Using MACE 0.3.16 at the MACE-MPA-0 level, we have calculated the elastic constant C33, elastic constant C11, Poisson's ratio and elastic constant C44 of 9 crystals that contain vanadium. The results are collected in the table below.

| crystal | structure | C33 (GPa) | C11 (GPa) | Poisson's ratio | C44 (GPa) |
|---|---|---|---|---|---|
| VWN2 | P-6m2 | 586.6 | 578.26 | 0.3010 | 132.69 |
| VMoC2 | P4/mmm | 670.6 | 566.72 | 0.2960 | 126.01 |
| ZrHf2VN4 | P3m1 | 493.9 | 439.37 | 0.2628 | 111.29 |
| VMoN2 | R-3m | 323.8 | 409.26 | 0.3403 | 111.97 |
| TaVSi2 | R-3m | 150.3 | 219.12 | 0.2738 | 134.07 |
| V3Co2NiSi3 | P3m1 | 224.1 | 201.39 | 0.3337 | 55.54 |
| VSi2B | R3m | 220.8 | 182.84 | 0.3799 | 49.89 |
| VAu | P4/nmm | 187.9 | 164.25 | 0.3676 | 73.07 |
| HfV2Co2 | I4/mmm | 189.2 | 164.11 | 0.3850 | 46.32 |

The elastic constant C33 is highest for VMoC2, at 670.6 GPa, and lowest for TaVSi2, at 150.3 GPa. In broad terms, the elastic constant C11 tends to be higher where the elastic constant C33 is higher. Comparing VSi2B with TaVSi2 illustrates a departure from the trend. With an elastic constant C33 of 220.8 GPa against 150.3 GPa, VSi2B might be expected to follow the pattern, yet its elastic constant C11 of 182.84 GPa is lower than the 219.12 GPa found for TaVSi2.